We calculated the Poisson's ratio, elastic constant C13 and elastic constant C44 of 6 crystals that contain indium with SevenNet-0 in SevenNet and give the results in the table.

```
crystal              Poisson's ratio  C13 (GPa)  C44 (GPa)
GaInBi2O6 (P-6m2)              0.374      118.7         62
In2Pd3Ge (R-3m)                0.440      102.5          9
LuGaIn2 (P4/mmm)               0.403       50.3         19
GaIn2Cu3Se6 (P-4m2)            0.358       44.0         20
In2AsP (P-4m2)                 0.308       37.6         25
InBi2 (P6/mmm)                 0.459       31.1          3
```

Sorting by Poisson's ratio roughly sorts by elastic constant C44 as well, but in the opposite direction. One case against the tendency: GaInBi2O6 has a Poisson's ratio of 0.374 and GaIn2Cu3Se6 one of 0.358, but the elastic constant C44 of GaInBi2O6 (62 GPa) is higher than that of GaIn2Cu3Se6 (20 GPa). Taking only the 3 crystals that contain gallium, the mean elastic constant C44 comes to 34 GPa, against 12 GPa for the remaining ones. The highest elastic constant C44 in the set belongs to GaInBi2O6 at 62 GPa, the lowest to InBi2 at 3 GPa.